Crystals of three elements, volume per atom and net spin moment per atom

I calculated the volume per atom and net spin moment per atom of 21 crystals of three elements with PBE+U in VASP 6.6.1, and the table below lists the results. The mean atomic mass is determined by the formula and is not a computed result.

```
crystal,structure,volume per atom (Å³),net moment per atom (μB),mean atomic mass (u)
Gd6Mg23C,Fm-3m,24.30,1.50,50.5
Eu2In16Pt7,Cmmm,22.97,0.57,140.3
Cs3Ni2O4,F222,19.62,0.06,64.5
K6V2O7,P2_1/c,19.52,0.00,29.9
GdPt2Ge,Pnma,18.92,1.79,155.0
Li2Gd2Si3,Cmcm,18.85,0.00,58.9
GdNiSi,P2_1/c,18.07,2.38,81.3
EuZn10Cd,I4_1/amd,17.09,0.00,76.5
MnBi2O4,P4/ncc,16.80,0.00,76.7
RbMn4F13,I-4,15.79,0.89,30.7
LaMn3F15,R3m,14.24,0.16,31.0
Cr4Bi2O9,Pbam,13.82,0.80,51.3
MnBi2O6,P4_2/mnm,13.70,0.30,63.2
KCo3F7,C2/c,13.34,0.82,31.7
Gd2Fe12Si7,P-6,13.00,0.15,56.2
GdZn2Ni9,R-3m,12.95,0.34,68.0
Mn4NiO5,Amm2,12.93,0.30,35.8
GdAl3C3,P6_3/mmc,12.87,1.00,39.2
Mn5SbO8,R-3m,12.63,0.29,37.5
Cr4In2O9,Pbam,12.41,0.67,38.8
Ni4B6O15,R3,11.12,0.16,21.6
```

In this set the mean atomic mass does not follow the net spin moment per atom in any clear way. I get a mean net spin moment per atom of 1.02 μB for the 7 crystals that contain gadolinium and 0.36 μB for the remaining ones.